For 10 crystals that contain iron, net spin moments per atom were calculated with LDA, using VASP. Before these calculations, each structure was relaxed with PBEsol. Mean atomic mass is fixed by the formula, so it is not a result of these calculations.

| crystal | structure | net moment per atom (μB) | mean atomic mass (u) |
|---|---|---|---|
| Fe9CoPt2 | P2/m | 2.16 | 79.3 |
| InFe3Ir4 | Pmmm | 1.42 | 131.4 |
| FeNiPdPt | P4/mmm | 1.09 | 104.0 |
| FePd3 | Cu3Au type | 1.04 | 93.8 |
| FePdPt2 | P4/mmm | 1.04 | 138.1 |
| Mn4Fe7RhSi4 | P-43m | 0.81 | 51.6 |
| HfMn3Fe3Si4Ge2 | P1 | 0.61 | 59.1 |
| KMnFeAs2 | Cmme | 0.49 | 59.9 |
| V4Fe7RhSi4 | P-43m | 0.26 | 50.6 |
| Nb2Fe8WMo | P3m1 | 0.20 | 76.0 |

Crystals with a higher mean atomic mass mostly have a larger net spin moment per atom as well. An exception: FePdPt2 has a higher mean atomic mass than Fe9CoPt2 (138.1 u against 79.3 u), while its net spin moment per atom is smaller (1.04 μB against 2.16 μB). The largest net spin moment per atom belongs to Fe9CoPt2 (2.16 μB), the smallest to Nb2Fe8WMo (0.20 μB).